Listed below are 9 crystals of space group Pnma with their band gap and mean nearest-neighbour distance. All values were computed with rev-vdW-DF2 using CP2K.

| crystal | band gap (eV) | mean nearest-neighbour distance (Å) |
|---|---|---|
| SrZrO3 | 3.69 | 2.197 |
| NiGe | 0.00 | 2.352 |
| PbF2 | 4.25 | 2.456 |
| IrGe | 0.00 | 2.508 |
| SbSI | 1.51 | 2.743 |
| Ba2CdS3 | 1.98 | 2.777 |
| GeTe | 0.64 | 2.906 |
| CsSnCl3 | 2.71 | 2.918 |
| CsSnBr3 | 2.42 | 3.093 |

The band gap and the mean nearest-neighbour distance show no evident connection here. The mean nearest-neighbour distance ranges from 2.197 Å for SrZrO3 to 3.093 Å for CsSnBr3.